This table lists the degree of spin polarisation near the Fermi level and net spin moment per atom of 7 crystals that contain titanium, as calculated with PBE in SIESTA. No calculation is involved in the mean atomic mass, which is taken from the formula.

```
crystal    structure  mean atomic mass (u)  degree of spin polarisation (%)  net moment per atom (μB)
TiMn2MoO6         R3                 34.97                              100                     0.200
Y2ScTiO6        I4/m                 36.66                               82                     0.081
Sr2TiRuO6       I4/m                 42.02                               99                     0.196
TiTaMn2O6         R3                 43.47                               92                     0.097
La2ScTiO6       I4/m                 46.66                               82                     0.093
Lu2ScTiO6       I4/m                 53.88                               82                     0.082
TiRuPb2O6       I4/m                 65.93                               98                     0.195
```

The largest net spin moment per atom in the table belongs to TiMn2MoO6 (0.200 μB), the smallest to Y2ScTiO6 (0.081 μB). Degree of spin polarisation near the Fermi level and net spin moment per atom tend to rise together here: a larger net spin moment per atom mostly comes with a higher degree of spin polarisation near the Fermi level. The 3 crystals that contain scandium have a mean net spin moment per atom of 0.085 μB, the others one of 0.172 μB.